# Calculated density, volume per atom and Young's modulus for crystals that contain gold

Here are 9 crystals that contain gold with their density, volume per atom and Young's modulus. The values come from SevenNet-l3i5 calculations run in SevenNet.

\begin{tabular}{lrrr}
\hline
crystal & density (g/cm³) & volume per atom (Å³) & Young's modulus (GPa) \\
\hline
AlGa3Au2 (Pn-3m) & 8.9 & 19.59 & 18 \\
LiMg2Au (P-3m1) & 5.6 & 18.68 & 25 \\
AuPtGe2 (Pnnm) & 11.9 & 18.81 & 47 \\
In3AuAs3P (Amm2) & 6.0 & 27.63 & 52 \\
Al2Au (antifluorite) & 7.5 & 18.57 & 59 \\
NaAuO (P4/mmm) & 8.1 & 16.05 & 68 \\
LuZrAu3Pt (Cm) & 15.0 & 19.47 & 98 \\
AuPt (P4/mmm) & 19.4 & 16.74 & 111 \\
Ni7Au (P4/mmm) & 10.8 & 11.73 & 177 \\
\hline
\end{tabular}

Of all the crystals listed, Ni7Au has the highest Young's modulus and AlGa3Au2 the lowest Young's modulus: 177 GPa and 18 GPa, respectively. Going up in volume per atom, the Young's modulus mostly goes down: a larger volume per atom tends to come with a lower Young's modulus. It doesn't hold for In3AuAs3P and LiMg2Au. With 27.63 Å³ against 18.68 Å³, In3AuAs3P has the larger volume per atom of the two, yet its Young's modulus (52 GPa) is higher than that of LiMg2Au (25 GPa). AlGa3Au2 and LuZrAu3Pt have nearly the same volume per atom (19.59 Å³ and 19.47 Å³), but clearly different values of Young's modulus: 18 GPa and 98 GPa.